## Crystals that contain copper compared by mean nearest-neighbour distance, formation energy and maximum zone-centre phonon frequency without LO shift

The values in the following table, the mean nearest-neighbour distance, formation energy and maximum zone-centre phonon frequency without LO shift of 12 crystals that contain copper, were obtained from PET-MAD-S 1.6 calculations in UPET.

```
crystal	mean nearest-neighbour distance (Å)	formation energy (eV/atom)	max. phonon at Γ, no LO shift (cm⁻¹)
ScCuNF (P3m1)	1.947	-1.62	617.76
LiCuHBr (P3m1)	2.030	-0.40	1006.11
TiTlCuN2 (P-4m2)	2.184	-0.41	533.22
ZnCu5BiAsP2 (Amm2)	2.414	0.15	333.43
Mg3Cu5 (Amm2)	2.578	-0.02	294.34
LiCuAu (Imma)	2.640	-0.26	311.17
TiAlCuW (F-43m)	2.670	0.12	283.06
InCuPd2 (P3m1)	2.680	0.03	236.31
Al5Cu (P2/m)	2.688	-0.04	377.35
Cu3Ag3Sn2 (Pm)	2.744	0.09	181.37
Cu2Ag3PdSn2 (Pm)	2.752	-0.03	179.63
CuAg2Sn (Pm)	2.795	0.08	172.55
```

On the whole, the mean nearest-neighbour distance is smaller where the maximum zone-centre phonon frequency without LO shift is higher, although the rule is not strict. Al5Cu and Mg3Cu5 provide a counterexample. The maximum zone-centre phonon frequency without LO shift of Al5Cu is higher (377.35 cm⁻¹ against 294.34 cm⁻¹), but the mean nearest-neighbour distance of Al5Cu is larger (2.688 Å against 2.578 Å). The largest mean nearest-neighbour distance belongs to CuAg2Sn (2.795 Å) and the smallest to ScCuNF (1.947 Å). Whether each of these crystals can be made is not something these calculations can decide, and some of them have so far existed only on paper.